**Computed change in volume per atom and distance to the site's neighbours for gallium-doped crystals that contain nitrogen**

The table below lists the change in volume per atom and distance to the site's neighbours of 13 gallium-doped crystals that contain nitrogen, all of which were calculated with PBEsol in the unnamed code.

```
crystal    crystal structure                      defect  change in volume (%)  mean distance to neighbours (Å)
CuPN2                  I-42d  Ga-doped, cell of 32 atoms                 2.406                             1.89
BN                  wurtzite  Ga-doped, cell of 72 atoms                 2.297                             1.79
NbN                NiAs type  Ga-doped, cell of 48 atoms                 0.064                             2.26
InN              zinc blende  Ga-doped, cell of 32 atoms                -1.873                             1.98
ZnCN2                  I-42d  Ga-doped, cell of 48 atoms                -0.292                             2.08
Mg2SiGeN4                 Pc  Ga-doped, cell of 32 atoms                 1.897                             1.92
CN                      Pnnm  Ga-doped, cell of 64 atoms                 3.385                             1.78
SiGe5N8                   Pm  Ga-doped, cell of 28 atoms                 0.853                             1.89
Mg3BN3              P6_3/mmc  Ga-doped, cell of 56 atoms                 1.504                             1.74
Ti2AlN              P6_3/mmc  Ga-doped, cell of 32 atoms                -0.197                             2.88
WN                  wurtzite  Ga-doped, cell of 36 atoms                 0.418                             2.06
Ge2SnN4               P2_1/m  Ga-doped, cell of 42 atoms                 0.451                             1.91
MgGeN2                Pna2_1  Ga-doped, cell of 32 atoms                 0.549                             1.93
```

- At the upper end of the change in volume per atom values stands Ga-doped CN with 3.385 %, and at the lower end stands Ga-doped InN with -1.873 %.
- As a rule, though not without exceptions, the crystals with a larger distance to the site's neighbours are those with a smaller change in volume per atom.
- Not all crystals follow the trend, as Ga-doped CuPN2 and Ga-doped Mg3BN3 show. The distance to the site's neighbours is larger for Ga-doped CuPN2 (1.89 Å versus 1.74 Å), but the change in volume per atom of Ga-doped CuPN2, 2.406 %, is larger than that of Ga-doped Mg3BN3, 1.504 %.